Calculated work function and density of states near the Fermi level for films that contain antimony

Calculations with r2SCAN in the unnamed code give the work function and density of states near the Fermi level shown here. The set holds 17 films that contain antimony. Before these calculations, the crystal structures had been relaxed with another method, PBE.

| crystal | crystal structure | film | work function (eV) | DOS within 0.2 eV of the Fermi level (states/eV per atom) |
|---|---|---|---|---|
| La4BiSb(100) | I4mm | 9.4 Å | 2.839 | 1.3 |
| CaEuSb4(010) | – | 9 Å, Eu at the surface | 3.703 | 0.6 |
| NaCu4Sb2(11-20) | R-3m | 6.4 Å | 3.968 | 0.3 |
| Mn4Al2BiSb(100) | – | 10 Å, Bi at the surface | 4.054 | 0.6 |
| Mn4Al2SbAs(100) | – | 10 Å, As at the surface | 4.173 | 0.6 |
| Mn2AlSb(001) | P2_1 | 14.8 Å | 4.186 | 0.6 |
| In2SbP(11-20) | R-3m | 6.0 Å | 4.223 | 0.7 |
| CaMgSb4(010) | – | 9 Å, Mg at the surface | 4.293 | 0.4 |
| FeSb2(001) | – | 8 Å, Fe at the surface | 4.391 | 0.5 |
| InPd2Sb(100) | Pmma | 10.5 Å | 4.421 | 0.3 |
| In2Ni3Sb2(010) | Cm | 8.1 Å | 4.499 | 0.5 |
| Ru2SbP(100) | Pmn2_1 | 4.7 Å | 4.684 | 0.9 |
| In2Sb(110) | – | 15 Å, Sb at the surface | 4.740 | 0.5 |
| CrSb2(010) | Pnnm | 13.8 Å | 4.830 | 0.4 |
| PtSb2(10-10) | P-3m1 | 3.5 Å | 4.907 | 1.0 |
| CrSb(10-10) | NiAs type | 13.9 Å | 5.040 | 0.4 |
| Cu3SbSe4(100) | I-42m | 5.7 Å | 5.210 | 0.5 |

Knowing the work function of a crystal here does not help predict its density of states near the Fermi level. Cu3SbSe4(100) has the largest work function in the table, at 5.210 eV. La4BiSb(100) has the smallest work function, at 2.839 eV. By work function, CrSb2(010) and PtSb2(10-10) are almost equal (4.830 eV and 4.907 eV). By density of states near the Fermi level, they are not: 0.4 states/eV per atom against 1.0 states/eV per atom.